Table of minimum direct gaps for crystals that contain lead

We calculated the minimum direct gaps of 10 crystals that contain lead. The method was PBEsol, and the program was FLEUR. Before these calculations, all structures had been relaxed with PBE. Unlike the other columns, the mean atomic mass follows directly from the formula.

| crystal | minimum direct gap (eV) | mean atomic mass (u) |
|---|---|---|
| MgCdPb2O6 (R3) | 0.338 | 64.7 |
| SnPbTe2 (R-3m) | 0.378 | 145.3 |
| BaSn2PbO6 (Pmm2) | 1.341 | 67.8 |
| MgPbS2 (R3m) | 1.709 | 73.9 |
| Ta2Pb2O7 (Fd-3m) | 1.713 | 80.8 |
| SrSn2PbO6 (Pmm2) | 1.747 | 62.8 |
| SrSn2PbO6 (Amm2) | 1.777 | 62.8 |
| CaSn2PbO6 (Pmm2) | 1.852 | 58.1 |
| SrTi2PbO6 (P4mm) | 2.409 | 48.7 |
| PbTiO3 (Amm2) | 2.569 | 60.6 |

Crystals with a higher mean atomic mass mostly have a smaller minimum direct gap. There are exceptions. MgCdPb2O6 and Ta2Pb2O7 are a counterexample. With 80.8 u against 64.7 u, Ta2Pb2O7 has the higher mean atomic mass. But its minimum direct gap is larger: 1.713 eV, against 0.338 eV for MgCdPb2O6. In the series CaSn2PbO6 1.852 eV, SrSn2PbO6 (Pmm2) 1.747 eV, BaSn2PbO6 1.341 eV, one element moves down its group. The minimum direct gap falls at each step.